**On the change in volume per atom and distance to the site's neighbours of point defects in crystals that contain arsenic**

PBEsol calculations in the unnamed code give the change in volume per atom and distance to the site's neighbours shown below for 15 point defects in crystals that contain arsenic.

```
crystal        crystal structure                                                              defect  change in volume (%)  mean distance to neighbours (Å)
Ga3SbAs2                    P3m1                                                               25% C                  -8.8                           2.2058
VCrAs2                    Pmc2_1                                                               25% P                  -3.2                           2.4952
Al4Sb3As                     R3m  Ge-doped, +3% biaxial strain in the (0001) plane, cell of 32 atoms                  -0.8                           2.5026
Ga2AsN                      P3m1                                           C-doped, cell of 32 atoms                  -0.7                           2.0416
TlBAsP                       R3m                                                            7.69% Ge                  -0.5                           2.2178
Ga3InAs4                   P-43m                                          Zn-doped, cell of 32 atoms                  -0.4                           2.4403
Al5As3P2                     R3m                                          Zn-doped, cell of 40 atoms                  -0.2                           2.4162
TaAs                      I4_1md                                          Nb-doped, cell of 36 atoms                   0.0                           2.6008
Al5GaAs6                    Pmm2                                          Ge-doped, cell of 48 atoms                   0.2                           2.4342
GaIn7Sb7As                    Cm                                          Te-doped, cell of 32 atoms                   1.0                           2.9256
Ga3In2As5                  I-4m2                                          Ge-doped, cell of 30 atoms                   1.0                           2.5206
NiAs                      Cmc2_1                                          Sb-doped, cell of 36 atoms                   1.1                           2.5588
Ga3Sb2As                   I-4m2                                                              20% Se                   1.2                           2.6159
AlGa2In3As3P3                 Cm                                          Pb-doped, cell of 48 atoms                   1.8                           2.7355
Al8SbAs7                      C2                                          Pb-doped, cell of 32 atoms                   2.3                           2.7989
```

The largest change in volume per atom belongs to Pb-doped Al8SbAs7 (2.3 %), the smallest to Ga3SbAs2 with 25% C (-8.8 %). Where the change in volume per atom is larger, the distance to the site's neighbours is usually larger too. One case against the tendency is Zn-doped Al5As3P2 versus Ge-doped Al4Sb3As: change in volume per atom -0.2 % against -0.8 %, but distance to the site's neighbours 2.4162 Å against 2.5026 Å, so the distance to the site's neighbours of Zn-doped Al5As3P2 is smaller. TlBAsP with 7.69% Ge is another exception: its change in volume per atom is larger than that of VCrAs2 with 25% P (-0.5 % against -3.2 %), yet its distance to the site's neighbours is smaller (2.2178 Å against 2.4952 Å).